### Crystals that contain oxygen: band gaps

Listed here are 13 crystals that contain oxygen with their band gaps, as calculated with PBE in GPAW. Before these calculations I relaxed the crystal structures with a different method, PBEsol. The mean atomic mass in the table is not a result of the calculations. It follows directly from the formula.

\begin{tabular}{lrrr}
\hline
crystal & structure & band gap (eV) & mean atomic mass (u) \\
\hline
Hf2TiSi3O12 & P2 & 4.412 & 37.8 \\
SrZrAl2O6 & R32 & 3.580 & 32.9 \\
MgGeO3 & C2/m & 2.939 & 29.0 \\
Hf2In2O7 & C2/m & 2.735 & 63.5 \\
Ge2SnO6 & C222 & 2.558 & 40.0 \\
SrTi2PbO6 & Amm2 & 2.260 & 48.7 \\
Na2TaNbO6 & Pmm2 & 2.019 & 41.6 \\
SrTi2PbO6 & Fm-3m & 1.998 & 48.7 \\
Mg6ZnCdO8 & P4/mmm & 1.351 & 28.2 \\
Mg2Zn3Cd3O8 & P3m1 & 0.371 & 44.4 \\
Li2FeO3 & Cmc2\_1 & 0.355 & 19.6 \\
TiFeO3 & R-3 & 0.000 & 30.3 \\
Ba2NbBiO6 & P4/mmm & 0.000 & 67.3 \\
\hline
\end{tabular}

Sorting the crystals by mean atomic mass brings no clear order into their band gap.